**Table of densities of states near the Fermi level for crystals of space group P4/mmm**

The densities of states near the Fermi level of 12 crystals of space group P4/mmm are listed below. They were computed with Quantum ESPRESSO, using AM05. Before these calculations, the structures were relaxed with PBEsol. The mean atomic mass in the table was not calculated. It is taken from the formula.

| crystal | DOS within 0.2 eV of the Fermi level (states/eV per atom) | mean atomic mass (u) |
|---|---|---|
| PtIr | 1.371 | 193.7 |
| PtMo | 0.930 | 145.5 |
| MgCoO2 | 0.714 | 28.8 |
| KLaRu2O6 | 0.689 | 47.6 |
| MgCrO2 | 0.611 | 27.1 |
| ZrNbPb2O6 | 0.408 | 69.5 |
| Al4Ni3Pd | 0.388 | 48.8 |
| TiAlBi2O6 | 0.301 | 58.9 |
| CsZn4Bi2As | 0.274 | 110.9 |
| Sr2ZrNbO6 | 0.210 | 45.5 |
| La2TiCoO6 | 0.181 | 48.1 |
| La2NiGeO6 | 0.139 | 50.5 |

The density of states near the Fermi level is highest for PtIr, with 1.371 states/eV per atom. It is lowest for La2NiGeO6, with 0.139 states/eV per atom. The data give no clear trend between the mean atomic mass and the density of states near the Fermi level. Compare KLaRu2O6 with La2TiCoO6. Their values of mean atomic mass are close, at 47.6 u and 48.1 u. Their values of density of states near the Fermi level are not: 0.689 states/eV per atom and 0.181 states/eV per atom. The mean density of states near the Fermi level is 0.407 states/eV per atom for the 8 crystals that contain oxygen. It is 0.741 states/eV per atom for the remaining crystals.